This section collects band gap and ionisation energy for 12 films with (10-10) faces. The values are results of HSE06 calculations carried out with VASP. These calculations start from structures that had previously been relaxed with PBEsol.

```
crystal         crystal structure                     film  band gap (eV)  ionisation energy (eV)
BN(10-10)                wurtzite                    4.4 Å           5.53                    6.54
HgS(10-10)                 P3_221                    8.3 Å           1.98                    6.26
CdSe(10-10)                     –  11 Å, Se at the surface           2.08                    6.21
AlAs(10-10)              wurtzite                   10.4 Å           2.25                    5.80
SiC(10-10)                 P6_3mc         10.7 Å, H-capped           3.57                    5.63
InP(10-10)               wurtzite                   14.4 Å           1.72                    5.53
Sn3Se2S(10-10)              P-3m1                    7.2 Å           1.14                    5.25
Ge(10-10)                P6_3/mmc          3.5 Å, H-capped           2.17                    5.25
InAs(10-10)              wurtzite                   14.9 Å           1.05                    5.21
LiSbTe2(10-10)              P-3m1                   14.8 Å           1.15                    5.16
InSb(10-10)              wurtzite                   15.9 Å           1.03                    4.86
Ge3Sn(10-10)                P-3m1          7.2 Å, H-capped           1.31                    4.81
```

When the crystals are compared pairwise, the one with the larger band gap mostly has the higher ionisation energy too. An exception is found in SiC(10-10) and HgS(10-10). The band gap is 3.57 eV for SiC(10-10) and 1.98 eV for HgS(10-10), so SiC(10-10) has the larger band gap, while its ionisation energy, 5.63 eV, is lower than that of HgS(10-10), 6.26 eV. Of all entries, Ge3Sn(10-10) shows the lowest ionisation energy, 4.81 eV, and BN(10-10) the highest, 6.54 eV.